## Mean nearest-neighbour distance and surface energy: values for films with (110) faces

For each of 10 films with (110) faces, the table records the mean nearest-neighbour distance and surface energy as calculated with EAM in LAMMPS.

| crystal | crystal structure | film | mean nearest-neighbour distance (Å) | surface energy (J/m²) |
|---|---|---|---|---|
| WMo4(110) | I4/m | 9.9 Å | 2.71 | 2.466 |
| WMo2(110) | I4/mmm | 6.7 Å | 2.71 | 2.325 |
| Ta3WMo2(110) | P4/mmm | 6.8 Å | 2.75 | 2.173 |
| TiTa4Mo5(110) | P4/mmm | 9.0 Å | 2.74 | 2.066 |
| ZrTiCu2(110) | P4/mmm | 6.7 Å | 2.67 | 1.879 |
| CoNi2Cu(110) | P4mm | 7.1 Å | 2.48 | 1.828 |
| Fe5Co2Ni3(110) | P2/m | 4.3 Å | 2.44 | 1.673 |
| TiCu(110) | P4/nmm | 4.4 Å | 2.61 | 1.526 |
| TaAlCo2(110) | Heusler | 4.2 Å | 2.55 | 1.514 |
| NiAg3(110) | P4/mmm | 6.0 Å | 2.66 | 1.040 |

In this table the largest mean nearest-neighbour distance belongs to Ta3WMo2(110) (2.75 Å) and the smallest to Fe5Co2Ni3(110) (2.44 Å). As a rule, though not without exceptions, the crystals whose mean nearest-neighbour distance is larger also have the higher surface energy. The tendency does not hold for NiAg3(110) and CoNi2Cu(110). With a mean nearest-neighbour distance of 2.66 Å, NiAg3(110) exceeds CoNi2Cu(110) (2.48 Å), while its surface energy of 1.040 J/m² is lower than the 1.828 J/m² of CoNi2Cu(110).